Calculated here with LDA in Quantum ESPRESSO: band gaps of 11 crystals of space group Amm2 that contain oxygen, one row per crystal. Before these calculations, all crystal structures had been relaxed with PBEsol. Mean atomic mass comes from the chemical formula, not from the calculations.

| crystal | band gap (eV) | mean atomic mass (u) |
|---|---|---|
| ZrHf3O8 | 4.4 | 62.9 |
| KNbO3 | 1.9 | 36.0 |
| BaSrRu2O6 | 0.0 | 52.3 |
| HfTiPb2O6 | 2.2 | 73.7 |
| CuAuO4 | 0.0 | 54.1 |
| PbTiO3 | 1.9 | 60.6 |
| RbNbO3 | 2.1 | 45.3 |
| NaNbO3 | 2.0 | 32.8 |
| KTiSn2O6 | 0.0 | 42.0 |
| MgZn2CdO4 | 0.7 | 41.4 |
| Mg2CrMoO8 | 2.6 | 27.0 |

No clear relation between mean atomic mass and band gap shows up in this table.